## Computed band gap, effective electron mass and volume per atom across crystals that contain silicon

For 9 crystals that contain silicon, the band gap, effective electron mass and volume per atom were calculated in the unnamed code at the rVV10 level and are listed below.

```
crystal     structure  band gap (eV)  electron mass (mₑ)  volume per atom (Å³)
HfSi2GeO8        Pmm2          2.640               0.395                10.767
SiGeSn2O8        Immm          0.929               0.193                10.774
SiF4             C2/c          7.460               0.625                13.903
Si3Ge2SnC6      P-62m          1.198               0.460                16.371
Si2SeS3         P-3m1          0.919               0.385                19.611
SiGe3S8         I-42m          0.747               0.251                22.380
ZnAl2SiAs4      I-42m          1.035               0.074                23.175
SiGeP2           P3m1          0.880               0.358                23.706
Si2TeS3            Cm          1.478               0.758                27.702
```

As a general tendency, a larger effective electron mass goes with a larger band gap in this table. One exception: SiGeP2 has the larger effective electron mass (0.358 mₑ against 0.074 mₑ for ZnAl2SiAs4), yet its band gap (0.880 eV) is smaller than that of ZnAl2SiAs4 (1.035 eV). Band gap ranges from 0.747 eV for SiGe3S8 up to 7.460 eV for SiF4.